# Calculated density, volume per atom and formation energy for crystals of space group Cm that contain nitrogen

Listed below are 10 crystals of space group Cm that contain nitrogen together with their density, volume per atom and formation energy, as obtained from calculations with PET-MAD-S 1.6+D3(BJ) in UPET.

```
crystal,density (g/cm³),volume per atom (Å³),formation energy (eV/atom)
Ga3InN4,6.44,12.2,-0.540
AlGa2In3N6,6.30,13.1,-0.541
AlGa6InN8,6.00,11.6,-0.748
Al2In2AsN3,5.48,15.2,-0.573
Al2InBN4,4.83,10.1,-0.647
AlGa3P2N2,4.48,15.1,-0.524
Al2BAsN4,4.34,9.4,-0.672
ScAl2BN4,3.81,9.0,-1.421
ScB7N8,2.58,9.4,-1.245
AsPN2Cl4,2.44,23.5,-0.478
```

Ordering the crystals by formation energy shows that the volume per atom mostly follows. Those with a higher formation energy usually have a larger volume per atom. Against this tendency, Ga3InN4 has a higher formation energy than Al2In2AsN3 (-0.540 eV/atom and -0.573 eV/atom) but a smaller volume per atom (12.2 Å³ and 15.2 Å³).